## Crystals of space group P4mm that contain fluorine: mean nearest-neighbour distance, lattice parameter c and band gap

This table gives mean nearest-neighbour distance, lattice parameter c and band gap for 7 crystals of space group P4mm that contain fluorine. They were computed in the unnamed plane-wave code at the r2SCAN+rVV10 level.

```
crystal    mean nearest-neighbour distance (Å)    c (Å)  band gap (eV)
Ba2GeSnF8                                 2.27  10.6059          3.933
GeSnPb2F8                                 2.22  10.2333          3.853
Sr2GeSnF8                                 2.20  10.1273          4.085
Ca2GeSnF8                                 2.16   9.7158          4.129
InCuCl2F2                                 2.29   7.5951          0.000
LuCuCl2F2                                 2.30   7.5507          1.138
YCuCl2F2                                  2.31   7.2433          1.329
```

A larger mean nearest-neighbour distance is, as a rule, accompanied by a smaller band gap. YCuCl2F2 departs from this pattern relative to InCuCl2F2. Its mean nearest-neighbour distance is larger, 2.31 Å against 2.29 Å, while its band gap is larger, 1.329 eV against 0.000 eV.